For 6 crystals of space group P6_3/mmc that contain tellurium, the formation energy and lattice parameter a were calculated with PBE+D3(BJ), using the unnamed plane-wave code. The results are gathered in the table below.

| crystal | formation energy (eV/atom) | a (Å) |
|---|---|---|
| LaTe2 | −1.035 | 4.84 |
| InTe | −0.267 | 4.31 |
| GaTe | −0.308 | 4.08 |
| NbTe2 | −0.428 | 3.64 |
| TaTe2 | −0.326 | 3.65 |
| ZrTe2 | −0.766 | 3.86 |

For these crystals the lattice parameter a does not follow the formation energy in any clear way. The lattice parameter a of LaTe2, 4.84 Å, is the largest in the table, while that of NbTe2, 3.64 Å, is the smallest.